A comparison of surface energy, electron affinity, ionisation energy and band gap across films that contain magnesium

This table summarises the surface energy, electron affinity, ionisation energy and band gap of 16 films that contain magnesium. The values are not measured but were calculated with HSE06 in VASP.

\begin{tabular}{lrrrrrr}
\hline
crystal & crystal structure & film & surface energy (J/m²) & electron affinity (eV) & ionisation energy (eV) & band gap (eV) \\
\hline
Mg2CdSeS2(100) & Cmc2\_1 & 6.2 Å & 0.6 & 3.028 & 6.7 & 3.68 \\
MgVO3(010) & Cmcm & 20.3 Å & 0.8 & 3.092 & 6.7 & 3.60 \\
MgZnSe2(110) & I-42d & 8.2 Å & 0.4 & 3.295 & 6.7 & 3.36 \\
La2MgMnO6(11-20) & R-3 & 11.0 Å & 1.2 & 3.821 & 7.0 & 3.19 \\
Mg2CdSe3(010) & Cc & 12.7 Å & 0.4 & 3.651 & 6.8 & 3.10 \\
Mg2Zn3TeSe4(11-20) & R3m & 8.2 Å & 0.3 & 3.373 & 6.3 & 2.96 \\
MgNiO3(0001) & R-3 & 13.5 Å & 0.9 & 5.422 & 8.1 & 2.71 \\
Mg2CdHgTe4(11-20) & P3m1 & 6.9 Å & 0.2 & 3.380 & 5.9 & 2.55 \\
MgHgTe2(110) & I-42d & 9.1 Å & 0.2 & 3.652 & 5.9 & 2.21 \\
Mg3BN3(110) & P4/mmm & 4.4 Å & 0.8 & 2.765 & 4.8 & 2.03 \\
MgSnPbSe3(11-20) & P3m1 & 8.3 Å & 0.2 & 3.225 & 5.2 & 1.95 \\
BaMg2As2(11-20) & P-3m1 & 13.4 Å & 0.7 & 2.471 & 4.4 & 1.94 \\
MgTe(11-20) & NiAs type & 10.5 Å & 0.5 & 4.034 & 5.8 & 1.80 \\
MgZn2P2(11-20) & P-3m1 & 9.8 Å & 0.8 & 3.678 & 5.0 & 1.28 \\
Mg2C(111) & antifluorite & 9.4 Å & 1.0 & 1.980 & 3.2 & 1.25 \\
Mg6Se5S(010) & C2/m & 5.7 Å & 0.9 & 4.084 & 5.1 & 1.02 \\
\hline
\end{tabular}

The ionisation energy is highest for MgNiO3(0001), at 8.1 eV, and lowest for Mg2C(111), at 3.2 eV. The table shows a broad tendency for the ionisation energy to follow the band gap: where the band gap is larger, the ionisation energy is usually higher too.

Mg2CdSeS2(100) departs from this tendency. Its band gap is larger than that of MgNiO3(0001) (3.68 eV against 2.71 eV), yet its ionisation energy is lower (6.7 eV against 8.1 eV). A mean ionisation energy of 7.3 eV is found for the 3 crystals that contain oxygen, as against 5.5 eV for the rest of the table.